## The volume per atom and effective electron mass of crystals of three elements from calculation

We calculated the volume per atom and effective electron mass of 10 crystals of three elements with WC in SIESTA. The table collects the results.

```
crystal,structure,volume per atom (Å³),electron mass (mₑ)
Ta3VO10,Amm2,16.2,1.256
B2SbAs,Cm,16.0,0.289
BeCd3O4,I-42m,13.2,0.109
Zn3MoN4,Pmc2_1,12.4,0.803
GaAgO2,R-3m,12.1,0.307
MgGeN2,I-42d,12.1,0.222
Ge3N2O3,Cmc2_1,11.2,0.167
InAsO4,I4_1/a,11.1,0.166
YAl3N4,Pm-3m,10.4,0.331
ZnSiN2,Pna2_1,10.3,0.329
```

The data show no clear connection between the effective electron mass and the volume per atom.